Calculated formation energy and band gap for crystals that contain hydrogen

None of the numbers in this table were measured. They are the formation energy and band gap of 13 crystals that contain hydrogen, computed with PBE+D3(BJ) in VASP.

| crystal | structure | formation energy (eV/atom) | band gap (eV) |
|---|---|---|---|
| NaHS | P2_1/m | −0.78 | 3.4 |
| AgPH2O2 | C2/m | −0.74 | 2.1 |
| LiLuH2F2 | R3m | −2.00 | 4.0 |
| LiH3CO3 | Pna2_1 | −1.28 | 5.2 |
| CdH2O2 | P3m1 | −0.89 | 1.2 |
| CaPbH4 | P-6m2 | −0.05 | 0.0 |
| NaGaH4O4 | P2/m | −1.35 | 3.1 |
| NaLuH2F2 | R3m | −2.03 | 4.2 |
| H2O | Cmc2_1 | −1.09 | 5.6 |
| GaCuH4O4 | P2/m | −0.99 | 0.0 |
| Ba2SrSnH8 | P4mm | −0.34 | 0.0 |
| CaYH2N | P-6m2 | −0.39 | 0.0 |
| CdH2O2 | P-3m1 | −1.07 | 1.7 |

H2O and CdH2O2 (P-3m1) are a near match in formation energy (−1.09 eV/atom and −1.07 eV/atom) but not in band gap, which is 5.6 eV for H2O and 1.7 eV for CdH2O2 (P-3m1). As a rule of thumb, the band gap runs against the formation energy here. A crystal whose formation energy is higher mostly has a band gap that is smaller. One exception is NaHS. Its formation energy of −0.78 eV/atom is higher than the −1.07 eV/atom of CdH2O2 (P-3m1), but its band gap, at 3.4 eV, is larger than that of CdH2O2 (P-3m1), at 1.7 eV.